**Crystals that contain vanadium: net spin moment per atom, degree of spin polarisation near the Fermi level and density of states near the Fermi level**

Calculations with LDA in VASP gave the net spin moment per atom, degree of spin polarisation near the Fermi level and density of states near the Fermi level shown here. The set covers 11 crystals that contain vanadium. Before these calculations, the geometries were relaxed with PBE+D3(BJ). Mean atomic mass is a property of the formula, not an output of the calculations.

| crystal | structure | net moment per atom (μB) | degree of spin polarisation (%) | mean atomic mass (u) | DOS within 0.2 eV of the Fermi level (states/eV per atom) |
|---|---|---|---|---|---|
| VO2 | CdI2 type | 0.33 | 93 | 27.65 | 0.604 |
| VSeS | P6_3mc | 0.19 | 17 | 53.99 | 0.786 |
| VSnSe4 | P3m1 | 0.18 | 65 | 80.92 | 0.444 |
| VWTe2S2 | P-6m2 | 0.15 | 20 | 92.35 | 0.494 |
| ScVSe2S2 | P3m1 | 0.13 | 15 | 52.99 | 0.528 |
| VSbTe4 | P-6m2 | 0.13 | 24 | 113.85 | 0.661 |
| TaVSe2S2 | P3m1 | 0.12 | 17 | 75.66 | 0.747 |
| HfTiVTe6 | P3m1 | 0.10 | 15 | 115.88 | 0.563 |
| VSn2S6 | C2/m | 0.09 | 59 | 53.41 | 0.458 |
| HfTaVTe6 | P3m1 | 0.08 | 7 | 130.66 | 0.638 |
| VWSeS3 | P3m1 | 0.08 | 10 | 68.32 | 0.467 |

Of all entries, VO2 shows the highest degree of spin polarisation near the Fermi level, 93 %. At the other end is HfTaVTe6, with 7 %. A larger net spin moment per atom usually goes with a higher degree of spin polarisation near the Fermi level in this table. Compare VSeS and VSn2S6. VSeS has the larger net spin moment per atom, 0.19 μB against 0.09 μB. Its degree of spin polarisation near the Fermi level, 17 %, is still lower than the 59 % of VSn2S6.